Below are 9 crystals that contain gallium with their formation energy, density and mean nearest-neighbour distance, all calculated with r2SCAN using the unnamed code.

| crystal | formation energy (eV/atom) | density (g/cm³) | mean nearest-neighbour distance (Å) |
|---|---|---|---|
| Y2Ga8Cu (P4/mmm) | −0.42 | 6.580 | 2.76 |
| CaZn3Ga (I4mm) | −0.33 | 5.446 | 2.64 |
| Sc2AlGa3 (R-3m) | −0.58 | 5.212 | 2.77 |
| NbGaO4 (I-4m2) | −2.49 | 5.172 | 1.97 |
| Ga6As5P (Cm) | −0.46 | 5.111 | 2.42 |
| AlGa4InAs6 (Cm) | −0.47 | 5.091 | 2.46 |
| ScGa2BN4 (P3m1) | −0.74 | 4.816 | 1.82 |
| GaInS3 (R3c) | −0.69 | 4.615 | 2.41 |
| Sc6Ga2O (Fm-3m) | −1.06 | 4.229 | 2.38 |

The largest mean nearest-neighbour distance belongs to Sc2AlGa3, at 2.77 Å, and the smallest mean nearest-neighbour distance to ScGa2BN4, at 1.82 Å. Where the formation energy is higher, the mean nearest-neighbour distance tends to be larger as well. CaZn3Ga and Sc2AlGa3 go against it. Although the formation energy of CaZn3Ga (−0.33 eV/atom) is higher than that of Sc2AlGa3 (−0.58 eV/atom), its mean nearest-neighbour distance (2.64 Å) is smaller than the 2.77 Å of Sc2AlGa3.